## Crystals that contain indium compared by densities of states near the Fermi level

For 8 crystals that contain indium, the table gives the densities of states near the Fermi level as calculated with r2SCAN in VASP. The structures come from an earlier relaxation with PBE. The mean atomic mass does not come from the calculations. It follows from the formula.

| crystal | DOS within 0.2 eV of the Fermi level (states/eV per atom) | mean atomic mass (u) |
|---|---|---|
| InC6 (P6/mmm) | 0.203 | 26.70 |
| AlInO3 (cubic perovskite) | 0.189 | 37.96 |
| In2CdSnO6 (P-6m2) | 0.097 | 55.68 |
| GaInSbN (Cm) | 0.310 | 80.08 |
| YInCu2 (Heusler) | 0.327 | 82.70 |
| InPdSn (P3m1) | 0.349 | 113.32 |
| In4AgPt (P4/mmm) | 0.389 | 127.04 |
| InAuSb2 (C2/m) | 0.452 | 138.83 |

InAuSb2 has the highest density of states near the Fermi level in the table, 0.452 states/eV per atom, and In2CdSnO6 has the lowest density of states near the Fermi level, 0.097 states/eV per atom. On the whole, the crystals with the higher mean atomic mass also have the higher density of states near the Fermi level. The tendency fails for In2CdSnO6 against InC6: the mean atomic mass of In2CdSnO6 is higher (55.68 u versus 26.70 u), and still its density of states near the Fermi level is lower (0.097 states/eV per atom versus 0.203 states/eV per atom).